Calculations with r2SCAN, performed in VASP 6.6.1, provide the Fermi velocity and net spin moment per atom of the 7 crystals that contain silver gathered in the following table. Structural relaxation had been carried out beforehand with PBEsol, and these structures were used without change.

| crystal | mean Fermi velocity (×10⁵ m/s) | net moment per atom (μB) |
|---|---|---|
| Ag3Ru (Cmmm) | 6.4 | 0.4 |
| CoAg (R-3m) | 5.4 | 0.9 |
| CoAg (P3m1) | 5.2 | 0.9 |
| CoAgPtRu (Pmmm) | 4.0 | 1.2 |
| Co3Ag (Pmmm) | 3.5 | 1.4 |
| Co3Ag (P-6m2) | 3.3 | 1.3 |
| ErAgSn (half-Heusler) | 0.5 | 1.0 |

In most cases, a crystal with a higher Fermi velocity than another has a smaller net spin moment per atom. Among the departures from this tendency is Co3Ag (Pmmm). Its Fermi velocity of 3.5 ×10⁵ m/s exceeds the 0.5 ×10⁵ m/s of ErAgSn, whereas its net spin moment per atom (1.4 μB) is larger than the 1.0 μB found for ErAgSn. The Fermi velocity ranges from 0.5 ×10⁵ m/s for ErAgSn to 6.4 ×10⁵ m/s for Ag3Ru.